Maximum zone-centre phonon frequency without LO shift, formation energy, volume per atom and Poisson's ratio of crystals of space group C2/m, calculated values

For 12 crystals of space group C2/m, the maximum zone-centre phonon frequency without LO shift, formation energy, volume per atom and Poisson's ratio were computed with SevenNet-0+D3(BJ) in SevenNet. The table shows them.

| crystal | max. phonon at Γ, no LO shift (cm⁻¹) | formation energy (eV/atom) | volume per atom (Å³) | Poisson's ratio |
|---|---|---|---|---|
| HfNbO4 | 792.5 | -2.9442 | 14.06 | 0.3938 |
| ScGaCu2O4 | 696.5 | -1.8772 | 11.97 | 0.3656 |
| AlInCu2O4 | 686.0 | -1.5953 | 11.97 | 0.3586 |
| BiSbTeSe2 | 173.6 | -0.2890 | 28.94 | 0.3554 |
| ScAlCu2O4 | 703.5 | -2.2357 | 11.35 | 0.3322 |
| BaZr2O5 | 771.5 | -3.3068 | 15.49 | 0.3137 |
| HfSnPb2O6 | 752.6 | -2.1182 | 13.80 | 0.3119 |
| Sc3AlIn2N6 | 667.3 | -1.1966 | 11.19 | 0.3026 |
| ScAlO3 | 758.2 | -3.3704 | 11.33 | 0.2982 |
| HfTi2SiO8 | 807.7 | -3.0893 | 10.25 | 0.2870 |
| HfSiGe2O8 | 811.7 | -2.4051 | 9.80 | 0.2661 |
| MgSiO3 | 1024.6 | -2.8926 | 10.02 | 0.2178 |

On the whole, the volume per atom is larger where the Poisson's ratio is higher. Not every pair follows the tendency. ScGaCu2O4 has a higher Poisson's ratio than BaZr2O5 (0.3656 against 0.3137), yet its volume per atom of 11.97 Å³ is smaller than the 15.49 Å³ of BaZr2O5.

The Poisson's ratio is highest for HfNbO4 (0.3938) and lowest for MgSiO3 (0.2178). AlInCu2O4 and BiSbTeSe2 show that a similar Poisson's ratio need not mean a similar volume per atom: 0.3586 and 0.3554, but 11.97 Å³ and 28.94 Å³.